In this exercise we look at 13 crystals of space group R3m that contain oxygen. Their effective electron mass, band gap and volume per atom were calculated with PBE, using Quantum ESPRESSO, and are listed in the table.

| crystal | electron mass (mₑ) | band gap (eV) | volume per atom (Å³) |
|---|---|---|---|
| K2TaNbO6 | 0.619 | 2.3 | 13.208 |
| Ga6BiPO14 | 0.548 | 0.9 | 12.142 |
| AgNO3 | 0.963 | 1.8 | 13.394 |
| BaTiO3 | 1.462 | 2.6 | 13.474 |
| ScZnInO4 | 0.260 | 1.8 | 12.992 |
| AlAgO2 | 0.312 | 1.0 | 11.140 |
| PbTiO3 | 1.355 | 2.5 | 12.942 |
| ZrHfPb2O6 | 0.369 | 3.1 | 14.895 |
| ZrSnPb2O6 | 0.366 | 3.0 | 14.648 |
| CaZnPt3O8 | 1.215 | 1.4 | 12.831 |
| Zn4GeO5 | 0.204 | 0.3 | 13.067 |
| CsNbO3 | 1.658 | 3.3 | 15.947 |
| NaCNO | 0.663 | 4.4 | 14.975 |

Of all the crystals listed, NaCNO has the largest band gap (4.4 eV) and Zn4GeO5 the smallest (0.3 eV). A larger band gap mostly goes with a larger volume per atom in this table. Compare CaZnPt3O8 with Zn4GeO5. The band gap of CaZnPt3O8 is larger (1.4 eV against 0.3 eV), while its volume per atom is smaller (12.831 Å³ against 13.067 Å³). Grouping the crystals helps here: the 3 that contain zinc have a mean band gap of 1.2 eV, the rest a mean of 2.5 eV.